The table lists distance to the site's neighbours and change in volume per atom for 12 point defects in crystals that contain manganese, calculated with MACE-MPA-0 in MACE.

```
crystal     crystal structure                                             defect  mean distance to neighbours (Å)  change in volume (%)
MnZn                CsCl type                         Al-doped, cell of 32 atoms                            2.618                -0.283
MnAl2O4                spinel                         Fe-doped, cell of 56 atoms                            2.021                -0.086
MnS                      R-3m                         As-doped, cell of 28 atoms                            2.578                -0.075
MnFe                CsCl type                                           6.25% Ni                            2.461                -0.018
MnFeNi4Pd2                 Pm                                             25% Pt                            2.645                 0.231
MnCoP                    Pnma                                              25% S                            2.385                 0.530
MnNi2Sn               Heusler                                           12.5% Mg                            2.672                 0.574
Mn3Fe3Ge2                Amm2                                           16.7% Co                            2.555                 1.089
MnGa                   P4/mmm  6.25% Mo, +1.5% biaxial strain in the (001) plane                            2.724                 1.123
MnPt3              Cu3Au type                         Sb-doped, cell of 32 atoms                            2.825                 1.254
MnNiCu2As2             P2_1/m                                           12.5% Sb                            2.663                 1.762
Mn3Ni3AsP2                P-6                                             25% Bi                            2.672                 9.327
```

Of all entries, Mn3Ni3AsP2 with 25% Bi reaches the largest change in volume per atom, 9.327 %, while Al-doped MnZn has the smallest change in volume per atom, -0.283 %. In this table, a larger change in volume per atom usually comes with a larger distance to the site's neighbours. The tendency fails for MnCoP with 25% S compared with Al-doped MnZn. Its change in volume per atom is larger (0.530 % against -0.283 %), but its distance to the site's neighbours is smaller (2.385 Å against 2.618 Å). Compared with MnFeNi4Pd2 with 25% Pt, Mn3Fe3Ge2 with 16.7% Co too combines a larger change in volume per atom (1.089 % against 0.231 %) with a smaller distance to the site's neighbours (2.555 Å against 2.645 Å).